### Computed mean nearest-neighbour distance and band gap for crystals of space group P6_422

Using LAK in VASP, mean nearest-neighbour distance and band gap were calculated for 7 crystals of space group P6_422, and the table gives the results. The mean atomic mass is not a result of the calculations but follows directly from the formula.

```
crystal	mean nearest-neighbour distance (Å)	mean atomic mass (u)	band gap (eV)
ZnTe	2.75	96.5	0.96
GeO2	1.73	34.9	3.94
CO2	1.39	14.7	7.09
TaRu2	2.68	127.7	0.00
SiO2	1.61	20.0	6.03
TaIr2	2.70	188.5	0.00
SnO2	1.94	50.2	2.55
```

- Crystals with a larger mean nearest-neighbour distance mostly have a higher mean atomic mass as well, though not without exceptions.
- ZnTe runs against this: its mean nearest-neighbour distance is larger than that of TaRu2 (2.75 Å against 2.68 Å), yet its mean atomic mass, 96.5 u, is lower than the 127.7 u of TaRu2.
- ZnTe and TaIr2 have nearly the same mean nearest-neighbour distance, 2.75 Å and 2.70 Å, yet clearly different values of mean atomic mass: 96.5 u and 188.5 u.
- ZnTe shows the largest mean nearest-neighbour distance here (2.75 Å), CO2 the smallest (1.39 Å).